Using r2SCAN in the unnamed plane-wave code, we obtained the minimum direct gap, volume per atom, formation energy and density of 6 crystals of space group I-4. The table shows them.

```
crystal    minimum direct gap (eV)  volume per atom (Å³)  formation energy (eV/atom)  density (g/cm³)
AlGaIn2N4                     1.34                13.014                     −0.5859              6.1
NaCuRe2O8                     2.09                14.724                     −1.6251              5.5
AlCu2BS4                      2.15                16.151                     −0.7169              3.8
AlAsO4                        5.37                16.295                     −2.1656              2.8
InAu2BS4                      0.64                19.849                     −0.2899              6.8
TlCu2BSe4                     0.22                21.084                     −0.2082              6.5
```

Crystals with a higher formation energy tend to have a smaller minimum direct gap. An exception is AlCu2BS4. Its formation energy of −0.7169 eV/atom is higher than the −1.6251 eV/atom of NaCuRe2O8. Its minimum direct gap of 2.15 eV is larger than the 2.09 eV of NaCuRe2O8.